Below are 19 crystals that contain copper with their formation energy, elastic constant C44 and elastic constant C11, as calculated using UPET with PET-OMat-S.

```
crystal,formation energy (eV/atom),C44 (GPa),C11 (GPa)
CaGaCuP2 (I-4m2),-0.501,3.5,150.6
NaLi2ZrCuSe4 (P-42m),-1.067,6.1,42.6
In7Ni4Cu3 (P3m1),0.222,7.6,39.9
Cu5TeSe2S2 (R3m),-0.135,9.7,81.5
CuAgSnBi (P3m1),0.064,18.6,76.0
NiCuTe2 (P-3m1),-0.093,19.6,120.6
Li2Cu2SnS4 (I-42m),-0.501,19.9,70.8
ThCu2 (P6/mmm),-0.205,21.9,149.0
InCuAuSb (P3m1),-0.101,32.2,100.4
CuPTe2 (R-3m),0.146,37.4,111.7
Co3Cu3Sb2 (P4mm),0.119,50.0,186.1
FeCu (R-3m),0.162,52.1,185.5
HfAlCu2 (P4mm),-0.204,72.1,150.1
NiCuIr (P3m1),0.074,76.7,392.8
TiCu2Ag (Heusler),0.000,80.7,144.9
CuIr (P4/mmm),0.267,93.1,319.2
Al7Co2Cu3Ru2 (P4mm),-0.448,96.8,208.3
Ni2Cu2Rh (I4/mmm),0.088,103.2,273.2
Al3NiCuIr (P4mm),-0.605,106.5,239.5
```

Elastic constant C44 and formation energy do not appear to be related in any clear way here. Formation energy ranges from -1.067 eV/atom for NaLi2ZrCuSe4 up to 0.267 eV/atom for CuIr. The 3 crystals that contain aluminium have a mean formation energy of -0.419 eV/atom. The others average -0.091 eV/atom.